**Calculated minimum direct gaps for crystals that contain oxygen**

I calculated the minimum direct gaps of 7 crystals that contain oxygen with HSE06, using VASP, and the values are collected in the table below. The atomic positions and cells were taken from a prior r2SCAN relaxation. Unlike the other columns, the mean atomic mass needs no calculation. The formula determines it.

| crystal | structure | mean atomic mass (u) | minimum direct gap (eV) |
|---|---|---|---|
| Lu2Hf2O7 | Fd-3m | 74.45 | 4.3 |
| KLaHf2O6 | I-42m | 63.10 | 5.6 |
| Hf3TiO8 | Amm2 | 59.28 | 4.5 |
| ZrTiSn2O6 | Pmm2 | 47.25 | 2.7 |
| LaYMgO4 | I4mm | 45.16 | 4.3 |
| MgZn2CdO4 | R3m | 41.43 | 1.9 |
| HfSi3O8 | C222 | 32.56 | 6.8 |

There is no pattern I can make out linking minimum direct gap to mean atomic mass for these crystals. The minimum direct gap ranges from 1.9 eV for MgZn2CdO4 up to 6.8 eV for HfSi3O8. I averaged the minimum direct gap separately: 5.3 eV for the 4 crystals that contain hafnium, and 3.0 eV for the rest.